## Calculated defect formation energy, maximum shift of a host atom, gap between filled and empty levels and outward shift of the neighbours of point defects in crystals that contain indium

For 9 point defects in crystals that contain indium, the table shows defect formation energy, maximum shift of a host atom, gap between filled and empty levels and outward shift of the neighbours. These are results of PBEsol calculations run in the unnamed code.

| crystal | crystal structure | defect | defect formation energy (eV) | max. shift of a host atom (Å) | gap between filled and empty levels (eV) | mean outward shift of neighbours (Å) |
|---|---|---|---|---|---|---|
| Sc3In2N5 | Immm | Sc-on-In antisite, cell of 30 atoms | −4.5 | 0.07 | 1.09 | −0.1 |
| Sc2GaIn2N5 | R3m | Ga-on-In antisite (site 2 of 2), cell of 30 atoms | −0.5 | 0.11 | 0.92 | −0.1 |
| In5AgSe4S4 | P-42m | S-on-Se antisite, cell of 28 atoms | −0.1 | 0.06 | 0.22 | 0.0 |
| MgGaInTe4 | I-4 | Ga-on-In antisite, cell of 35 atoms | 0.0 | 0.16 | 1.25 | −0.2 |
| GaInAs2 | P3m1 | In-on-Ga antisite, cell of 36 atoms | 0.1 | 0.13 | 0.00 | 0.1 |
| In5Sb2AsP2 | R3m | Sb-on-In antisite (next to 3 P and 1 Sb), cell of 30 atoms | 1.5 | 0.17 | 0.00 | 0.1 |
| GaInS2 | – | S vacancy (next to 3 In), sheet, cell of 35 atoms | 1.8 | 0.29 | 1.28 | −0.2 |
| GaInN2 | P3m1 | In vacancy (site 1 of 3), cell of 35 atoms | 6.2 | 0.19 | 0.00 | 0.1 |
| Ga2InN3 | Cm | Ga vacancy (site 1 of 4), cell of 23 atoms | 7.6 | 0.23 | 0.00 | 0.2 |

Crystals with a larger outward shift of the neighbours mostly have a smaller gap between filled and empty levels. The energies refer to neutral defects and to exchange of atoms with the pure elements.